The table below lists the formation energy and lattice parameter a of 6 crystals of space group P6_3/mcm that contain nitrogen, all calculated with PBE in VASP.

\begin{tabular}{lrr}
\hline
crystal & formation energy (eV/atom) & a (Å) \\
\hline
Nb5N6 & -1.1441 & 5.225 \\
Sr6GaN5 & -0.5949 & 6.719 \\
Ba6GaN5 & -0.4631 & 7.084 \\
Ta5N6 & -1.1350 & 5.218 \\
W5N6 & -0.2407 & 4.929 \\
Ca6GaN5 & -0.8016 & 6.334 \\
\hline
\end{tabular}

The lattice parameter a ranges from 4.929 Å for W5N6 up to 7.084 Å for Ba6GaN5. In this table, the formation energy and the lattice parameter a show no clear relation to each other. Look at Ca6GaN5 6.334 Å, Sr6GaN5 6.719 Å, Ba6GaN5 7.084 Å. One element is swapped for the next one down its group each time, and the lattice parameter a increases at every step.